I ran MS2 calculations in VASP for 7 crystals that contain cadmium. The table gives their effective electron mass, effective hole mass and minimum direct gap. The structures were not relaxed with the method used here. That step was done with PBE. Mean atomic mass needs no calculation here. The formula alone gives it.

```
crystal	structure	electron mass (mₑ)	hole mass (mₑ)	mean atomic mass (u)	minimum direct gap (eV)
MgZn2CdO4	Amm2	0.18	0.506	41.4	0.762
Cd4SeS3	R3m	0.13	0.354	78.1	1.001
Tl2CdSnTe4	I-42m	0.19	0.437	143.8	0.704
MgZnCd2Te4	Cm	0.11	0.259	103.1	1.337
CaCdF4	P4/mmm	0.50	2.027	38.1	4.529
Mg2Zn5CdSe8	R3m	0.13	0.488	70.0	1.350
Cd7SeS6	R3m	0.13	0.440	75.6	0.998
```

Crystals with a higher mean atomic mass mostly have a smaller effective hole mass. It is a tendency, not a strict rule. Against this, Tl2CdSnTe4 has a higher mean atomic mass than Cd4SeS3 (143.8 u against 78.1 u). Its effective hole mass, 0.437 mₑ, is larger than that of Cd4SeS3, 0.354 mₑ. The effective hole mass of CaCdF4 is the largest here, 2.027 mₑ. The effective hole mass of MgZnCd2Te4 is the smallest, 0.259 mₑ.